## Calculated density and elastic constant C13 of crystals that contain titanium

The density and elastic constant C13 of 16 crystals that contain titanium are shown below. They were computed with UPET 0.3.1 at the PET-OMAD-S level.

| crystal | structure | density (g/cm³) | C13 (GPa) |
|---|---|---|---|
| TiCdAs2 | R3m | 5.350 | 0 |
| Sr2TiNbSe6 | P-3m1 | 5.465 | 23 |
| RbTiCuN2 | P-4m2 | 4.590 | 26 |
| PbTiO3 | P4mm | 7.966 | 71 |
| TiTaVAl5 | P4/mmm | 5.608 | 78 |
| Ti2Al5W | P4/mmm | 5.593 | 85 |
| Ti3NbGe2 | I4mm | 6.647 | 87 |
| Ti3Sn3N8 | P-6 | 4.811 | 91 |
| ZrTiMoN3 | I4mm | 7.374 | 93 |
| TiPdGe | P4/nmm | 8.140 | 96 |
| Ti2GaSi | P6_3/mmc | 4.878 | 98 |
| HfTiNb2C2N2 | P3m1 | 9.004 | 134 |
| TiTa2Nb2N5 | I4/mmm | 10.761 | 136 |
| ZrTiC2 | P-6m2 | 6.014 | 138 |
| HfTi2CN2 | P3m1 | 8.484 | 157 |
| TiTa5C6 | P-3m1 | 13.159 | 215 |

The table shows a tendency. The higher the density, the higher the elastic constant C13, in most cases. Compare PbTiO3 and Ti2GaSi. The density is 7.966 g/cm³ for PbTiO3 and 4.878 g/cm³ for Ti2GaSi. The elastic constant C13 is 71 GPa for PbTiO3 and 98 GPa for Ti2GaSi. So PbTiO3 has the higher density but the lower elastic constant C13. The density of TiPdGe, 8.140 g/cm³, is higher than the 6.014 g/cm³ of ZrTiC2. Even so, the elastic constant C13 of TiPdGe is lower, at 96 GPa compared with 138 GPa for ZrTiC2. This is also an exception. The mean elastic constant C13 is 161 GPa for the 4 crystals that contain carbon. It is 74 GPa for the rest. The elastic constant C13 of TiTa5C6 is 215 GPa. This is the highest value in the table. The elastic constant C13 of TiCdAs2 is the lowest, at 0 GPa.

Some of these crystals exist only on paper. Calculations of this kind do not show which of them can be made.